The values in the table are computed ones: the band gap, electron affinity and ionisation energy of 6 films with (0001) faces, from LDA runs in VASP.

| crystal | crystal structure | film | band gap (eV) | electron affinity (eV) | ionisation energy (eV) |
|---|---|---|---|---|---|
| LuAl3O6(0001) | – | 9 Å, Lu at the surface | 0.79 | 1.5 | 2.256 |
| SiSn(0001) | R-3m | 13.7 Å, H-capped | 0.54 | 4.1 | 4.672 |
| KMo3S3(0001) | P6_3/m | 8.8 Å | 0.17 | 4.5 | 4.675 |
| Ge3N4(0001) | P6_3/m | 6.1 Å | 1.17 | 5.3 | 6.502 |
| LiNb2HO6(0001) | – | 9 Å, H at the surface | 3.40 | 4.8 | 8.195 |
| GeO2(0001) | P3_121 | 9.4 Å | 2.95 | 5.4 | 8.394 |

Among these crystals, KMo3S3(0001) has the smallest band gap, 0.17 eV, while LiNb2HO6(0001) has the largest band gap, 3.40 eV. Most crystals with a larger band gap also show a higher ionisation energy, but this holds as a tendency rather than a rule. An example that breaks the trend is LuAl3O6(0001), which has a larger band gap than KMo3S3(0001) (0.79 eV and 0.17 eV) but an ionisation energy that is lower (2.256 eV and 4.675 eV).